### Calculated distance to the site's neighbours and change in volume per atom for point defects in crystals that contain oxygen

The unnamed code was used to calculate distance to the site's neighbours and change in volume per atom at the PBEsol level for 13 point defects in crystals that contain oxygen, and the table reports the values obtained.

```
crystal    crystal structure                                                               defect  mean distance to neighbours (Å)  change in volume (%)
La2O3                  P-3m1                                           Cd-doped, cell of 45 atoms                            2.633                 -0.14
ScTaPb2O6               Pmm2                                           Sn-doped, cell of 40 atoms                            2.550                  0.01
Ba2In2O5                Ima2                                            S-doped, cell of 36 atoms                            2.422                  3.30
TiO2                  rutile                                                             12.5% La                            2.363                 15.25
SrTiO3      cubic perovskite                                            Y-doped, cell of 40 atoms                            2.113                  4.61
MnNi3O4                 P2/m                                           Fe-doped, cell of 32 atoms                            2.071                 -0.28
GeO2                P4_2/mnm                                           Ag-doped, cell of 24 atoms                            2.024                  3.13
AlGaIn2O6              P-6m2                                           Ge-doped, cell of 40 atoms                            1.970                 -0.81
ScInCu2O4               C2/m  F-doped, −0.75% biaxial strain in the (001) plane, cell of 32 atoms                            1.923                  1.40
Nb2O5                   C2/c                                                                 5% V                            1.922                 -0.73
Ca2SiO4               I4/mmm                                            H-doped, cell of 35 atoms                            1.832                  1.01
HfO2                P4_2/nmc                                                              6.25% V                            1.831                 -0.09
YAl3B4O12                R32                                           Ga-doped, cell of 40 atoms                            1.771                  2.45
```

Distance to the site's neighbours ranges from 1.771 Å for Ga-doped YAl3B4O12 to 2.633 Å for Cd-doped La2O3. Sorting the entries by distance to the site's neighbours does not produce any recognizable order in change in volume per atom.